## Table: maximum shift of a host atom, maximum gap near the Fermi level and outward shift of the neighbours of point defects in crystals that contain carbon

For 6 point defects in crystals that contain carbon, the table lists maximum shift of a host atom, maximum gap near the Fermi level and outward shift of the neighbours. These are calculated values, obtained with PBE in GPAW.

```json
[
  {"crystal": "GeC7", "crystal structure": "P-43m", "defect": "Ge-on-C antisite (next to 3 C and 1 Ge), cell of 64 atoms", "max. shift of a host atom (Å)": 0.270, "max. gap near the Fermi level (eV)": 1.613, "mean outward shift of neighbours (Å)": 0.251},
  {"crystal": "SiC", "crystal structure": "P6_3mc", "defect": "Si vacancy (site 1 of 2), cell of 31 atoms", "max. shift of a host atom (Å)": 0.263, "max. gap near the Fermi level (eV)": 0.760, "mean outward shift of neighbours (Å)": 0.224},
  {"crystal": "VGaC2", "crystal structure": "R3m", "defect": "C vacancy (next to 1 Ga and 3 V), cell of 27 atoms", "max. shift of a host atom (Å)": 0.082, "max. gap near the Fermi level (eV)": 0.317, "mean outward shift of neighbours (Å)": 0.003},
  {"crystal": "Al4C3", "crystal structure": "R-3m", "defect": "C vacancy (5-fold site), cell of 27 atoms", "max. shift of a host atom (Å)": 0.242, "max. gap near the Fermi level (eV)": 1.055, "mean outward shift of neighbours (Å)": -0.009},
  {"crystal": "TiSiC2", "crystal structure": "P3m1", "defect": "C-on-Si antisite (site 2 of 2), cell of 32 atoms", "max. shift of a host atom (Å)": 0.209, "max. gap near the Fermi level (eV)": 0.839, "mean outward shift of neighbours (Å)": -0.206},
  {"crystal": "Si3Ge2C5", "crystal structure": "P3m1", "defect": "C-on-Ge antisite (site 1 of 2), cell of 40 atoms", "max. shift of a host atom (Å)": 0.288, "max. gap near the Fermi level (eV)": 1.615, "mean outward shift of neighbours (Å)": -0.270}
]
```

The maximum gap near the Fermi level is largest for the C-on-Ge antisite in Si3Ge2C5, at 1.615 eV, and smallest for the C vacancy in VGaC2, at 0.317 eV. The table suggests that the maximum gap near the Fermi level tends to be larger in crystals whose maximum shift of a host atom is larger, at least as a rule. The Si vacancy in SiC has a larger maximum shift of a host atom than the C vacancy in Al4C3 (0.263 Å against 0.242 Å), but its maximum gap near the Fermi level, 0.760 eV, is smaller than that of the C vacancy in Al4C3, 1.055 eV.